This table covers 11 zinc vacancies. The maximum shift of a host atom and outward shift of the neighbours shown for each were calculated with LDA, with CP2K 2026.2 as the code.

```
crystal      crystal structure                                      defect  max. shift of a host atom (Å)  mean outward shift of neighbours (Å)
ZnGeSb2                  I-42d                Zn vacancy, cell of 31 atoms                           0.33                                 -0.33
ZnGeP2                   I-42d                Zn vacancy, cell of 31 atoms                           0.22                                 -0.21
Zn5Cd5Te8S2                 Cm  Zn vacancy (site 5 of 5), cell of 39 atoms                           0.42                                 -0.21
ZnCdTe2                   P3m1                Zn vacancy, cell of 35 atoms                           0.35                                 -0.15
MgZn2Cd2Te5                R3m  Zn vacancy (site 1 of 2), cell of 29 atoms                           0.31                                 -0.12
ZnHgSe2                    R3m                Zn vacancy, cell of 27 atoms                           0.31                                 -0.12
ZnS                        R3m  Zn vacancy (site 5 of 5), cell of 39 atoms                           0.18                                 -0.09
ZnHg2Te2S                 Imm2                Zn vacancy, cell of 29 atoms                           0.35                                 -0.06
MgZn2S3                   P3m1  Zn vacancy (site 2 of 2), cell of 23 atoms                           0.21                                 -0.05
ZnAg3                 P6_3/mmc                Zn vacancy, cell of 23 atoms                           0.04                                 -0.01
ZnIn2S4                      –         Zn vacancy, sheet, cell of 27 atoms                           0.09                                  0.03
```

The outward shift of the neighbours and the maximum shift of a host atom mostly move in opposite directions here. A crystal with a larger outward shift of the neighbours usually has a smaller maximum shift of a host atom. For the Zn vacancy in ZnHg2Te2S against the Zn vacancy in ZnGeP2 it works the other way: the larger outward shift of the neighbours belongs to the Zn vacancy in ZnHg2Te2S (-0.06 Å against -0.21 Å), but the maximum shift of a host atom of the Zn vacancy in ZnHg2Te2S is larger (0.35 Å against 0.22 Å).